Crystals of three elements: effective hole mass and minimum direct gap

The following table gives the effective hole mass and minimum direct gap for 11 crystals of three elements. Every entry is the result of an LDA+U calculation performed with VASP 6.6.1. The geometries come from an earlier relaxation with r2SCAN.

| crystal | hole mass (mₑ) | minimum direct gap (eV) |
|---|---|---|
| Cu2SiSe3 (Cc) | 0.21 | 0.6 |
| TaCuN2 (R-3m) | 0.30 | 1.2 |
| TaAgN2 (R-3m) | 0.32 | 1.1 |
| LiTaN2 (R-3m) | 0.34 | 1.8 |
| HfTiO4 (R-3m) | 0.66 | 2.4 |
| ZrHfO4 (R-3m) | 0.71 | 3.5 |
| HfSiO4 (R-3m) | 0.93 | 1.6 |
| HfSnO4 (R-3m) | 1.10 | 2.7 |
| SrMgO2 (Cmcm) | 1.16 | 3.5 |
| MgZnO2 (R-3m) | 1.20 | 2.8 |
| HfGeO4 (C2/m) | 2.24 | 3.8 |

No crystal in the table exceeds HfGeO4 in minimum direct gap (3.8 eV), and none falls below Cu2SiSe3 (0.6 eV). I find that minimum direct gap and effective hole mass tend to rise together: where the minimum direct gap is larger, the effective hole mass is usually larger as well. I note an exception in HfTiO4 and HfSiO4. Although HfTiO4 has a larger minimum direct gap (2.4 eV) than HfSiO4 (1.6 eV), its effective hole mass of 0.66 mₑ is smaller than the 0.93 mₑ found for HfSiO4. The mean minimum direct gap is 2.9 eV for the 7 crystals that contain oxygen and 1.2 eV for all the others.